The 12 crystals of space group I4/mmm in the table below were calculated with PET-OMat-S in UPET 0.3.1, and for each we give the elastic constant C11, Young's modulus and minimum optical phonon frequency.

| crystal | C11 (GPa) | Young's modulus (GPa) | min. optical phonon at Γ (cm⁻¹) |
|---|---|---|---|
| Ba2ZrTe4 | 65 | 34 | −42.49 |
| EuMnSb2 | 57 | 50 | −31.88 |
| Na5Cd2As3 | 61 | 46 | 52.57 |
| ZrFe2Sn2 | 124 | 86 | 77.60 |
| CoIr2Si6 | 221 | 103 | 84.79 |
| NiRu2Si6 | 192 | 86 | 95.08 |
| Mg2MnNi4RhC2 | 255 | 216 | 96.91 |
| ThFe2Si2 | 272 | 229 | 128.12 |
| AlCu8 | 225 | 133 | 139.87 |
| TiMo8 | 401 | 257 | 140.42 |
| Zr3CN2 | 428 | 370 | 171.38 |
| NbSi2 | 219 | 250 | 239.16 |

Of all the entries, NbSi2 reaches the highest minimum optical phonon frequency (239.16 cm⁻¹), while Ba2ZrTe4 has the lowest minimum optical phonon frequency (−42.49 cm⁻¹). Broadly, where the Young's modulus is higher, the minimum optical phonon frequency is higher too. Compare EuMnSb2 and Na5Cd2As3. EuMnSb2 has the higher Young's modulus, 50 GPa against 46 GPa, yet the minimum optical phonon frequency of EuMnSb2, at −31.88 cm⁻¹, is lower than the 52.57 cm⁻¹ of Na5Cd2As3. In the table of phonon frequencies, a negative value stands for an imaginary mode. Where such a value appears, the structure is not stable as given.